Crystals that contain chlorine, calculated band gaps

13 crystals that contain chlorine. Columns: band gaps. Values calculated with SCAN, run in GPAW 26.7.0. Relaxation was done separately, with rev-vdW-DF2. The mean atomic mass needs no calculation and is given from the formula.

```
crystal,structure,mean atomic mass (u),band gap (eV)
CrAlCl2O2,Pmm2,30,2.2
Tl2ICl,Amm2,143,1.8
NiICl,R3m,74,1.2
NbBiCl,P3m1,112,0.0
Ni2AsCl,P4mm,57,0.0
Tl2NCl,Pmn2_1,115,0.7
CuSn2SbCl8,P4mm,59,0.4
In2NCl,Pmn2_1,70,1.1
CrCl3,C2/m,40,2.8
FeCl2,R-3m,42,0.0
PbCl2,P6_3mc,93,3.2
Cu2AsCl,P4mm,59,0.0
In2ICl,Amm2,98,1.3
```

Band gap versus mean atomic mass: no discernible pattern.